## Computed mean nearest-neighbour distance and band gap for crystals of space group Fmm2

The table lists the mean nearest-neighbour distance and band gap of 8 crystals of space group Fmm2, calculated with optB88-vdW in SIESTA 5.4.2. Unlike the other columns, the mean atomic mass is not calculated but taken from the formula.

```
crystal        mean nearest-neighbour distance (Å)  mean atomic mass (u)  band gap (eV)
Rb2Pt3Se2S2                                 2.6571                108.69            1.0
Si3Ge                                       2.3990                 39.22            0.2
BN                                          1.4610                 12.41            3.2
GaP                                         2.2937                 50.35            0.0
Si3Pb                                       2.4677                 72.86            0.0
AlB2N3                                      1.5291                 15.10            2.7
Cs2AgAuBr3Cl3                               2.7486                 91.67            0.0
Si3C                                        1.9708                 24.07            0.0
```

As a tendency, the mean nearest-neighbour distance increases with the mean atomic mass. Rb2Pt3Se2S2 has a higher mean atomic mass than Cs2AgAuBr3Cl3, 108.69 u against 91.67 u. Its mean nearest-neighbour distance is nevertheless smaller, 2.6571 Å against 2.7486 Å. Among these crystals, the mean nearest-neighbour distance is largest for Cs2AgAuBr3Cl3 (2.7486 Å) and smallest for BN (1.4610 Å).